## Maximum atomic spin moment and gap between filled and empty levels across point defects in crystals that contain aluminium

Here we collect 13 point defects in crystals that contain aluminium. For each, the maximum atomic spin moment and gap between filled and empty levels were calculated with HSEsol, using the unnamed plane-wave code. The crystal structures used here had been relaxed beforehand with PBE.

```json
[
  {"crystal": "AlN", "crystal structure": "wurtzite", "defect": "Al vacancy, cell of 35 atoms", "max. spin moment of an atom (μB)": 0.5, "gap between filled and empty levels (eV)": 0.88},
  {"crystal": "Al2GaInO6", "crystal structure": "Cm", "defect": "25% Cd", "max. spin moment of an atom (μB)": 0.2, "gap between filled and empty levels (eV)": 0.37},
  {"crystal": "AlGa4InN6", "crystal structure": "Cm", "defect": "C-doped, cell of 36 atoms", "max. spin moment of an atom (μB)": 0.3, "gap between filled and empty levels (eV)": 0.00},
  {"crystal": "Sc3AlGa2N6", "crystal structure": "Cm", "defect": "C-doped, cell of 36 atoms", "max. spin moment of an atom (μB)": 0.4, "gap between filled and empty levels (eV)": 1.16},
  {"crystal": "MnAl2O4", "crystal structure": "spinel", "defect": "Ga-doped, cell of 28 atoms", "max. spin moment of an atom (μB)": 4.0, "gap between filled and empty levels (eV)": 4.06},
  {"crystal": "Al3Ga2InN6", "crystal structure": "P1", "defect": "Mn-doped, cell of 36 atoms", "max. spin moment of an atom (μB)": 3.3, "gap between filled and empty levels (eV)": 1.61},
  {"crystal": "AlGaGeO5", "crystal structure": "Pc", "defect": "Al vacancy (5-fold site), cell of 31 atoms", "max. spin moment of an atom (μB)": 0.6, "gap between filled and empty levels (eV)": 0.91},
  {"crystal": "Al2GaN3", "crystal structure": "Cm", "defect": "Hg-doped, cell of 36 atoms", "max. spin moment of an atom (μB)": 0.3, "gap between filled and empty levels (eV)": 0.23},
  {"crystal": "ScAl2InO6", "crystal structure": "R3", "defect": "Al vacancy (site 2 of 2), cell of 39 atoms", "max. spin moment of an atom (μB)": 0.5, "gap between filled and empty levels (eV)": 0.77},
  {"crystal": "YAlGaN3", "crystal structure": "Cm", "defect": "Zn-doped, cell of 36 atoms", "max. spin moment of an atom (μB)": 0.4, "gap between filled and empty levels (eV)": 0.43},
  {"crystal": "AlGa5N6", "crystal structure": "Cm", "defect": "Ga vacancy (site 4 of 5), cell of 23 atoms", "max. spin moment of an atom (μB)": 0.6, "gap between filled and empty levels (eV)": 0.51},
  {"crystal": "Be2Al3GaO8", "crystal structure": "Pm", "defect": "Cd-doped, cell of 42 atoms", "max. spin moment of an atom (μB)": 0.7, "gap between filled and empty levels (eV)": 1.36},
  {"crystal": "Al3InO6", "crystal structure": "R3", "defect": "In vacancy, cell of 39 atoms", "max. spin moment of an atom (μB)": 0.6, "gap between filled and empty levels (eV)": 0.80}
]
```

Crystals with a larger maximum atomic spin moment mostly have a larger gap between filled and empty levels as well, although this is a tendency rather than a strict rule. Not every pair follows this. Although the Ga vacancy in AlGa5N6 has a larger maximum atomic spin moment than C-doped Sc3AlGa2N6 (0.6 μB against 0.4 μB), its gap between filled and empty levels is smaller (0.51 eV against 1.16 eV).